For 10 crystals of space group R-3m, volume per atom, density and formation energy were calculated with VASP at the PBE level, and the results are collected below. The column of mean atomic masses follows from each formula and needs no calculation.

| crystal | volume per atom (Å³) | density (g/cm³) | formation energy (eV/atom) | mean atomic mass (u) |
|---|---|---|---|---|
| Al4Ni2PtRu | 13.22 | 8.189 | -0.737 | 65 |
| NiRu | 12.50 | 10.614 | 0.156 | 80 |
| Y4MgScOs2 | 22.42 | 7.454 | -0.060 | 101 |
| AuPd3 | 15.97 | 13.421 | -0.012 | 129 |
| Li3Ni3CuO8 | 9.21 | 4.669 | -1.098 | 26 |
| PdPtSi4 | 15.62 | 7.330 | -0.134 | 69 |
| Mn2NCl | 12.69 | 5.213 | -0.200 | 40 |
| Sr2HN | 20.12 | 3.926 | -0.617 | 48 |
| Ti8C5 | 12.43 | 4.552 | -0.788 | 34 |
| Li2ScVRh4 | 13.87 | 7.802 | -0.491 | 65 |

Crystals with a larger volume per atom mostly have a higher mean atomic mass as well, though not in every case. Against this trend, Sr2HN has a larger volume per atom than NiRu (20.12 Å³ and 12.50 Å³), but its mean atomic mass of 48 u is lower than the 80 u of NiRu. Taking the 3 crystals that contain nickel separately, their mean volume per atom is 11.64 Å³, and that of the others 16.16 Å³. Densities from PBE are usually slightly too low, since the volumes it gives are slightly larger than measured. Calculations of this kind do not show whether all of these crystals can be made, and some exist only on paper.